For 17 crystals that contain zinc, the band gap, effective electron mass, density and formation energy have been calculated with PBE, using VASP. The results are collected in the table below.

| crystal | structure | band gap (eV) | electron mass (mₑ) | density (g/cm³) | formation energy (eV/atom) |
|---|---|---|---|---|---|
| ZnRh2O4 | spinel | 0.86 | 0.507 | 6.96 | −0.945 |
| MgZnSn2O6 | Pmc2_1 | 1.48 | 0.210 | 6.15 | −1.754 |
| Zn2AlGaIn2O8 | C2/m | 1.73 | 0.217 | 5.89 | −1.808 |
| Zn7HgTe7Se | Pm | 0.44 | 0.066 | 5.71 | −0.427 |
| Zn3PbTe4 | P3m1 | 0.79 | 0.542 | 5.68 | −0.370 |
| ZnCd6Te6Se | Cm | 0.54 | 0.053 | 5.49 | −0.476 |
| ZnCdTe2 | P-4m2 | 0.71 | 0.063 | 5.48 | −0.450 |
| ZnTl2Br4 | P2_1 | 3.55 | 0.909 | 5.15 | −0.988 |
| Zn6TeSe5 | P3m1 | 0.38 | 0.083 | 5.15 | −0.646 |
| Zn3Cd2Se2S3 | R3m | 0.68 | 0.109 | 4.70 | −0.672 |
| ZnTl2Cl4 | P2_1 | 3.98 | 0.863 | 4.53 | −1.132 |
| MgZn4Cd3Se3S5 | Cm | 1.21 | 0.134 | 4.42 | −0.760 |
| Zn2CdS3 | Cmc2_1 | 1.66 | 0.156 | 4.27 | −0.742 |
| Mg3ZnSi2Ge2N8 | P1 | 2.95 | 0.278 | 4.13 | −0.783 |
| Li2ZnO2 | P2_1/c | 2.32 | 0.492 | 3.44 | −1.629 |
| MgZnH4Se2O10 | P-1 | 3.06 | 0.522 | 3.36 | −1.147 |
| K2ZrZnO4 | F-43m | 1.82 | 0.513 | 2.75 | −2.007 |

A larger band gap is, for the most part, accompanied by a larger effective electron mass. Zn2AlGaIn2O8 and Zn3PbTe4 form an exception: the larger band gap belongs to Zn2AlGaIn2O8 (1.73 eV, compared with 0.79 eV), whereas its effective electron mass (0.217 mₑ) is smaller than that of Zn3PbTe4 (0.542 mₑ).

Another exception concerns Zn2CdS3 and ZnRh2O4. With a band gap of 1.66 eV, Zn2CdS3 exceeds ZnRh2O4 (0.86 eV) in this respect, but its effective electron mass (0.156 mₑ) is smaller than that of ZnRh2O4 (0.507 mₑ). For the 5 entries that contain cadmium, the mean effective electron mass amounts to 0.103 mₑ, as against 0.433 mₑ for the remainder. The effective electron mass ranges from 0.053 mₑ for ZnCd6Te6Se to 0.909 mₑ for ZnTl2Br4. Band gaps obtained with PBE tend to be smaller than the corresponding measured gaps. It is generally the case that PBE gives slightly larger volumes than measured, and hence slightly low densities.